## Crystals of four elements with their computed band gaps

We calculated the band gaps for 10 crystals of four elements using r2SCAN in VASP, and the results are gathered in the table. Unlike the other columns, the mean atomic mass comes from the formula alone and needs no calculation.

```
crystal      structure  mean atomic mass (u)  band gap (eV)
Lu2Co5RuB4        Cmmm                    66            0.0
TaNbVC3          P-3m1                    60            0.0
GaIn4BAs6           Cm                    82            0.0
PdPt3SiGe         Pmma                   132            0.0
Ga3AgAs2Te2      P-4m2                    90            0.2
BaSrHN              Cm                    60            2.2
LuSc2AlO6        P-6m2                    39            4.0
MgZnSiO4          C2/m                    26            4.1
K2LiScCl6        Fm-3m                    34            4.2
YSc2AlO6           R-3                    30            4.9
```

The 3 crystals that contain scandium have a mean band gap of 4.4 eV. The others average 0.9 eV. By and large, the band gap and the mean atomic mass move in opposite directions here: where the band gap is larger, the mean atomic mass is usually lower. Ga3AgAs2Te2 runs against this trend. Its band gap is larger than that of TaNbVC3 (0.2 eV against 0.0 eV), yet its mean atomic mass is higher (90 u against 60 u).